A table of band gap and density for crystals that contain strontium

In this example we look at 7 crystals that contain strontium. For each of them the table gives the band gap and density, all calculated with PW91 using SIESTA.

| crystal | structure | band gap (eV) | density (g/cm³) |
|---|---|---|---|
| Sr2ZrHfO6 | I4/m | 3.739 | 6.4 |
| SrHf2PbO6 | P4/mmm | 3.098 | 8.7 |
| SrCaTi2O6 | Fm-3m | 1.821 | 4.5 |
| Sr2HfTiO6 | P4/mmm | 1.788 | 6.2 |
| Sr2ZrTiO6 | P4/mmm | 1.785 | 5.1 |
| SrAl2 | cubic Laves | 0.000 | 3.3 |
| Sr2TiRuS6 | I4/m | 0.000 | 4.1 |

If we separate the crystals that contain hafnium from the others, we find a mean band gap of 2.875 eV for these 3 and 0.901 eV for the remaining ones. There is a clear trend between the density and the band gap. On the whole, the crystals with a higher density also show a larger band gap. An exception can be found in SrHf2PbO6 and Sr2ZrHfO6. With 8.7 g/cm³, SrHf2PbO6 has a higher density than Sr2ZrHfO6 with 6.4 g/cm³, yet its band gap (3.098 eV) is smaller than the band gap of Sr2ZrHfO6 (3.739 eV). Calculations like these cannot tell us whether every one of these crystals can actually be made, and some of them exist only on paper.